Computed substitution energy and change in volume per atom of phosphorus-doped crystals

Calculations with r2SCAN in the unnamed code gave the substitution energy and change in volume per atom of 10 phosphorus-doped crystals, which are listed in the table.

```
crystal,crystal structure,defect,substitution energy (eV),change in volume (%)
LaRh3B,Pm-3m,"P-doped, cell of 40 atoms",-0.77,2.0
Sr2As,I4/mmm,"P-doped, cell of 30 atoms",0.31,-0.5
Cu3SbSe4,I-42m,"P-doped, cell of 32 atoms",0.45,-2.4
Sr3MnN3,P6_3/m,"P-doped, cell of 28 atoms",0.71,5.7
Ga2Ag2Te3S,C2,"P-doped, cell of 32 atoms",1.01,-2.5
AlAgTe2,I-42d,"P-doped, cell of 32 atoms",1.12,-2.3
Al6C3N2,R-3m,"P-doped, cell of 44 atoms",1.59,2.6
MgHgTeSe,R3m,"P-doped, cell of 28 atoms",1.99,-1.3
BeCd3S4,P-43m,"P-doped, cell of 32 atoms",2.73,0.1
Ba2IrO4,I4/mmm,"P-doped, cell of 35 atoms",4.92,3.4
```

Knowing the substitution energy of a crystal here gave no clear indication of its change in volume per atom. The substitution energy was highest for P-doped Ba2IrO4 and lowest for P-doped LaRh3B, with values of 4.92 eV and -0.77 eV. Each defect was neutral, and its energy was referenced to the pure elements with which atoms were exchanged.